**Computed values for single layers: electron affinity and ionisation energy**

Here we have 11 single layers. For each one the table gives the electron affinity and ionisation energy. These are calculated values, from PW91 runs in GPAW 26.7.0. Before these calculations, each structure was relaxed with PBE.

```
crystal    electron affinity (eV)  ionisation energy (eV)
GeBiSbSe4                     4.8                   5.618
GeSnSe4                       5.6                   5.877
GeBiSbS4                      5.0                   5.974
PtS2                          4.7                   6.410
MgMnCl4                       4.4                   6.405
InBiTe2Se                     5.0                   5.409
GeBiSbTe4                     4.2                   5.125
CrCl3                         5.0                   6.765
GaInS2                        4.4                   6.214
GaInSe2                       4.2                   5.688
TiWMoS6                       5.9                   6.199
```

In this table, knowing the ionisation energy of a crystal tells you little about its electron affinity. The two are not clearly linked.